**Substitution energy, change in volume per atom, distance to the site's neighbours and density of states near the Fermi level, computed for sulfur-doped crystals**

VASP 6.6.1 calculations with PBEsol supplied the substitution energy, change in volume per atom, distance to the site's neighbours and density of states near the Fermi level of the 18 sulfur-doped crystals tabulated below.

| crystal | crystal structure | defect | substitution energy (eV) | change in volume (%) | mean distance to neighbours (Å) | DOS within 0.4 eV of the Fermi level (states/eV per atom) |
|---|---|---|---|---|---|---|
| Ta2W3CN4 | P-6m2 | S-doped, cell of 40 atoms | 0.53 | 1.6 | 2.32 | 0.371 |
| TiMoP2 | Imm2 | S-doped, cell of 36 atoms | −0.06 | −0.1 | 2.46 | 0.309 |
| TiN | rock salt | S-doped, cell of 32 atoms | 3.02 | 3.7 | 2.31 | 0.404 |
| Zr2HfCN2 | P-3m1 | S-doped, cell of 24 atoms | 0.15 | 2.9 | 2.45 | 0.296 |
| AlGa3PN3 | P3m1 | S-doped, cell of 32 atoms | 1.82 | 4.6 | 2.31 | 0.095 |
| Hf3NbN4 | Pm-3m | S-doped, cell of 32 atoms | 3.47 | 3.0 | 2.39 | 0.383 |
| ZrTi2CN2 | I4mm | S-doped, cell of 30 atoms | 3.15 | 3.8 | 2.38 | 0.329 |
| In2SbP | R3m | S-doped, cell of 28 atoms | −0.68 | −1.3 | 2.64 | 0.122 |
| Zr4O | Pm-3m | S-doped, cell of 35 atoms | 2.96 | 3.1 | 2.44 | 0.824 |
| Cd2SnTeSe2 | P3m1 | S-doped, cell of 24 atoms | 0.01 | −0.8 | 2.83 | 0.135 |
| Ti3CrN4 | P4/mmm | S-doped, cell of 32 atoms | 2.96 | 3.9 | 2.30 | 0.446 |
| MnN | zinc blende | S-doped, cell of 32 atoms | 0.76 | 3.6 | 2.18 | 0.963 |
| Nb2N | P-31m | S-doped, cell of 27 atoms | 2.75 | 3.4 | 2.30 | 0.493 |
| MgAgSb | half-Heusler | S-doped, cell of 24 atoms | 0.30 | −1.4 | 2.78 | 0.195 |
| NiSe2 | Pa-3 | S-doped, cell of 24 atoms | 0.04 | −1.0 | 2.36 | 0.595 |
| Mn6Ni16P7 | Fm-3m | S-doped, cell of 29 atoms | 0.92 | −0.1 | 2.18 | 0.478 |
| Rb2SbCl6 | Fm-3m | S-doped, cell of 36 atoms | 1.66 | −0.4 | 2.31 | 0.198 |
| MgCr5Se8 | F-43m | S-doped, cell of 28 atoms | −0.30 | −1.0 | 2.41 | 0.310 |

Between S-doped In2SbP, at −0.68 eV, and S-doped Hf3NbN4, at 3.47 eV, lie all other substitution energies of the table. In most cases, a crystal whose change in volume per atom is larger also has a higher substitution energy.

Against the trend, S-doped AlGa3PN3 combines a larger change in volume per atom than S-doped Hf3NbN4 (4.6 % versus 3.0 %) with a lower substitution energy (1.82 eV versus 3.47 eV). Split by whether they contain selenium, the crystals give mean substitution energies of −0.08 eV for the 3 that do and 1.58 eV for the others. All defects here are neutral. Their energies refer to atoms exchanged with the pure elements.